The mean nearest-neighbour distance and surface energy of films that contain hafnium

Here I collect 6 films that contain hafnium together with their mean nearest-neighbour distance and surface energy. All values come from my own PET-OMAD-S calculations in UPET 0.3.1.

```
crystal	crystal structure	film	mean nearest-neighbour distance (Å)	surface energy (J/m²)
Hf2Ge(101)	I4/mcm	6.1 Å	2.7349	2.03
Y4HfN5(110)	I4/m	21.3 Å	2.2882	1.75
Zr2Hf3N5(010)	Immm	9.0 Å	2.1877	1.41
HfTiN(010)	Pmn2_1	10.4 Å	2.1088	2.38
HfTiN2(010)	Pmmn	4.4 Å	2.1016	1.40
HfWO4(001)	P2_1	10.3 Å	2.0003	2.11
```

A plot of surface energy against mean nearest-neighbour distance for these crystals would show no clear trend. The mean nearest-neighbour distance ranges from 2.0003 Å for HfWO4(001) up to 2.7349 Å for Hf2Ge(101). With 2.1088 Å and 2.1016 Å, HfTiN(010) and HfTiN2(010) are almost equal in mean nearest-neighbour distance. Their surface energy, however, is 2.38 J/m² and 1.40 J/m².